This table collects calculated values for 7 films with (010) faces. The properties shown are minimum direct gap, mean nearest-neighbour distance and electron affinity, and every value comes from PBEsol calculations in VASP 6.6.1.

| crystal | crystal structure | film | minimum direct gap (eV) | mean nearest-neighbour distance (Å) | electron affinity (eV) |
|---|---|---|---|---|---|
| Bi3SbTe5Se(010) | Cm | 6.5 Å | 0.8 | 2.837 | 4.147 |
| AlGaInP3(010) | Cm | 5.9 Å | 0.8 | 2.370 | 4.955 |
| Al2InAsP2(010) | Imm2 | 12.0 Å | 1.4 | 2.402 | 4.493 |
| MgSiP2(010) | Pna2_1 | 8.1 Å | 1.6 | 2.272 | 4.070 |
| PbCl2(010) | Pnma | 9.0 Å | 3.5 | 2.762 | 3.537 |
| CsPbBr3(010) | Pnma | 4.5 Å | 3.8 | 2.918 | 2.549 |
| K4NaCl5(010) | Immm | 9.2 Å | 4.9 | 3.005 | 1.309 |

In this table, a larger minimum direct gap mostly comes with a smaller electron affinity. We should read this as a tendency, since not every pair of crystals follows it. We can see an exception when we compare Al2InAsP2(010) with Bi3SbTe5Se(010). Al2InAsP2(010) has the larger minimum direct gap (1.4 eV against 0.8 eV), and yet its electron affinity of 4.493 eV is larger than the 4.147 eV of Bi3SbTe5Se(010). The 3 crystals that contain phosphorus have a mean minimum direct gap of 1.3 eV, while the rest have a mean of 3.2 eV.